Crystals that contain antimony: elastic constant C33 and shear modulus

We start from a table of 14 crystals that contain antimony. For each one it gives the elastic constant C33 and shear modulus, as calculated with PET-OMat-S in UPET.

```json
[
  {"crystal": "Co2Sb (P4/nmm)", "C33 (GPa)": 179.27, "shear modulus (GPa)": 38.08},
  {"crystal": "FeNi6Sb (P4/mmm)", "C33 (GPa)": 231.86, "shear modulus (GPa)": 74.21},
  {"crystal": "Ag3Au3Sb2 (P-6m2)", "C33 (GPa)": 123.46, "shear modulus (GPa)": 5.84},
  {"crystal": "Ga6Sb3As2P (P3m1)", "C33 (GPa)": 108.32, "shear modulus (GPa)": 31.56},
  {"crystal": "Co2Cu2SbAs (P4mm)", "C33 (GPa)": 227.64, "shear modulus (GPa)": 37.99},
  {"crystal": "AlIn7Sb5P3 (P3m1)", "C33 (GPa)": 87.20, "shear modulus (GPa)": 19.33},
  {"crystal": "CuAgSb2 (P-3m1)", "C33 (GPa)": 98.86, "shear modulus (GPa)": 16.79},
  {"crystal": "Li6CoSb2 (P-62m)", "C33 (GPa)": 78.64, "shear modulus (GPa)": 14.26},
  {"crystal": "BaCd2Sb2 (P-3m1)", "C33 (GPa)": 49.46, "shear modulus (GPa)": 14.66},
  {"crystal": "Ga2In2Sb3As (R3m)", "C33 (GPa)": 85.11, "shear modulus (GPa)": 22.91},
  {"crystal": "In6Sb3As2P (P3m1)", "C33 (GPa)": 80.33, "shear modulus (GPa)": 19.91},
  {"crystal": "Al2Ga3Sb2P3 (R3m)", "C33 (GPa)": 124.86, "shear modulus (GPa)": 33.75},
  {"crystal": "Ca2SnPb3Sb2 (P-4m2)", "C33 (GPa)": 49.06, "shear modulus (GPa)": 11.06},
  {"crystal": "AlGa2BSb4 (R3m)", "C33 (GPa)": 112.17, "shear modulus (GPa)": 30.21}
]
```

Of the crystals in the table, FeNi6Sb has the highest shear modulus, 74.21 GPa, and Ag3Au3Sb2 the lowest, 5.84 GPa. If we order the crystals by elastic constant C33, the shear modulus mostly increases along the list as well. Check Ag3Au3Sb2 and In6Sb3As2P for yourself. Ag3Au3Sb2 has the higher elastic constant C33 (123.46 GPa, against 80.33 GPa for In6Sb3As2P), yet its shear modulus (5.84 GPa) is lower than that of In6Sb3As2P (19.91 GPa). Ag3Au3Sb2 and Al2Ga3Sb2P3 have nearly the same elastic constant C33 (123.46 GPa and 124.86 GPa), but clearly different shear moduli (5.84 GPa and 33.75 GPa).